# Crystals of space group Immm that contain nitrogen and their calculated densities of states near the Fermi level

In a series of VASP calculations with LAK, the densities of states near the Fermi level were determined for 10 crystals of space group Immm that contain nitrogen, and the table summarizes the outcome. All calculations start from crystal structures that had been relaxed beforehand with r2SCAN. The mean atomic mass is included for comparison. It follows from the formula and is not an outcome of the calculations.

```
crystal,mean atomic mass (u),DOS within 0.2 eV of the Fermi level (states/eV per atom)
Ti3V2N5,32,0.636
Ti4VCN4,31,0.456
TaNb2N3,68,0.442
ZrTi4N5,35,0.414
Ti2MoN3,39,0.408
Zr2Ti2NbN5,44,0.402
Ti2NbN3,38,0.401
HfTi4N5,44,0.398
Zr3V2N5,45,0.370
Hf3V2N5,71,0.328
```

A general tendency emerges from the data, in that a lower density of states near the Fermi level is usually found in crystals with a higher mean atomic mass. Not all crystals follow the trend, as TaNb2N3 and Ti2NbN3 show. The mean atomic mass is higher for TaNb2N3 (68 u versus 38 u), but the density of states near the Fermi level of TaNb2N3, 0.442 states/eV per atom, is higher than that of Ti2NbN3, 0.401 states/eV per atom.